**Surface energy and mean nearest-neighbour distance of films that contain thallium**

This table covers 7 films that contain thallium. It shows surface energy and mean nearest-neighbour distance. Each value is a SevenNet-l3i5 result from SevenNet.

| crystal | crystal structure | film | surface energy (J/m²) | mean nearest-neighbour distance (Å) |
|---|---|---|---|---|
| Al2Tl2CoAu(11-20) | R-3m | 8.4 Å | 0.7 | 2.53 |
| TlMo3Te3(0001) | P6_3/m | 9.2 Å | 0.6 | 2.84 |
| TlS(100) | I4/mcm | 7.7 Å | 0.1 | 2.74 |
| TlSbTe2(11-20) | R-3m | 11.2 Å | 0.3 | 3.06 |
| TlBr(001) | rock salt | 10.2 Å | 0.1 | 3.29 |
| VTl2CS(11-20) | P-6m2 | 3.5 Å | 0.7 | 2.32 |
| TlBi(110) | zinc blende | 5.0 Å | 0.2 | 3.00 |

Look at mean nearest-neighbour distance and surface energy side by side. A larger mean nearest-neighbour distance usually comes with a lower surface energy. TlSbTe2(11-20) goes against this. Its mean nearest-neighbour distance is larger than that of TlS(100), 3.06 Å against 2.74 Å. Yet its surface energy is higher: 0.3 J/m² against 0.1 J/m².